For 11 crystals that contain aluminium we calculated c-axis product of resistivity and mean free path, Drude plasma energy and mean nearest-neighbour distance with r2SCAN, using VASP, and collected the results in the table.

```
crystal,c-axis product of resistivity and mean free path (×10⁻¹⁶ Ω m²),Drude plasma energy (eV),mean nearest-neighbour distance (Å)
LaAl2As2 (P-3m1),17.8,5.00,2.63
Al4CuIr (I422),16.4,5.75,2.54
NbAl2Ru (I-4m2),7.4,4.10,2.77
AlCu (P4/mmm),7.3,7.74,2.56
Al2Re (P6_3/mmc),40.8,3.62,2.54
AlAg (P4/mmm),9.1,8.21,2.81
NbAlRhW (P4mm),18.4,4.15,2.69
AlNi (P4/mmm),7.3,7.35,2.48
NbAlC (P4/nmm),13.7,6.20,2.06
Al4CuPt (I422),10.3,6.94,2.56
AlRu3W2 (P4/mmm),13.9,6.32,2.64
```

In most pairs, the crystal with the larger c-axis product of resistivity and mean free path has the lower Drude plasma energy. The tendency does not hold for AlRu3W2 and NbAl2Ru. The c-axis product of resistivity and mean free path of AlRu3W2 is larger, at 13.9 ×10⁻¹⁶ Ω m² against 7.4 ×10⁻¹⁶ Ω m², but its Drude plasma energy is higher: 6.32 eV against 4.10 eV. Another case that does not fit is AlAg compared with AlNi. With 9.1 ×10⁻¹⁶ Ω m², AlAg has a larger c-axis product of resistivity and mean free path than AlNi with 7.3 ×10⁻¹⁶ Ω m², and still the Drude plasma energy of AlAg (8.21 eV) is higher than that of AlNi (7.35 eV).